### Band gaps for crystals of three elements

For a first look at crystals of three elements, the table shows the band gaps of 10 of them, as calculated with PBE0@PBE in GPAW 26.7.0. Before these calculations, the crystal structures had been relaxed with a different method, PBEsol. One column is different from the rest: the mean atomic mass follows from the formula and is not a calculated result.

| crystal | structure | mean atomic mass (u) | band gap (eV) |
|---|---|---|---|
| BaMg2Sb2 | P-3m1 | 85.9 | 2.0 |
| Al5Sb2As3 | Cm | 60.3 | 2.2 |
| Ta3NbO10 | Amm2 | 56.8 | 5.3 |
| LiLuO2 | R-3m | 53.5 | 7.2 |
| ZrZnO3 | R3c | 40.9 | 6.4 |
| HfSi2O6 | C222 | 36.7 | 7.4 |
| ZnSiN2 | Pna2_1 | 30.4 | 5.7 |
| Si3SnO8 | P2/m | 27.6 | 5.7 |
| Mg4Ga2O7 | P6_3/mmc | 26.8 | 4.8 |
| NaLi3H4 | Pm-3m | 6.0 | 5.1 |

The largest band gap belongs to HfSi2O6 (7.4 eV), and the smallest to BaMg2Sb2 (2.0 eV). Knowing the mean atomic mass of a crystal here does not tell you much about its band gap. Averaged over the 6 crystals that contain oxygen, the band gap is 6.1 eV. Over all the others, it is 3.8 eV.